### Calculated degree of spin polarisation near the Fermi level and maximum atomic spin moment for crystals that contain nickel

Calculations with PW91 in GPAW 26.7.0 give the degree of spin polarisation near the Fermi level and maximum atomic spin moment of 7 crystals that contain nickel. The table collects the results.

\begin{tabular}{lrr}
\hline
crystal & degree of spin polarisation (\%) & max. spin moment of an atom (μB) \\
\hline
MnNi2Ge (Heusler) & 24 & 3.324 \\
MnNi3 (Cu3Au type) & 5 & 3.131 \\
FeNiPdPt (Pmmm) & 55 & 3.123 \\
MnInNi2 (Heusler) & 34 & 3.462 \\
FeNiAuPt (Pmmm) & 67 & 3.100 \\
Ni3Pt (Cu3Au type) & 70 & 0.759 \\
FeNi3 (Cu3Au type) & 59 & 2.868 \\
\hline
\end{tabular}

On the whole, the degree of spin polarisation near the Fermi level is lower where the maximum atomic spin moment is larger. This is a tendency, not a law. Not every pair follows this. MnInNi2 has a maximum atomic spin moment of 3.462 μB, and MnNi3 one of 3.131 μB. The degree of spin polarisation near the Fermi level of MnInNi2 is higher, however, at 34 % compared with 5 %.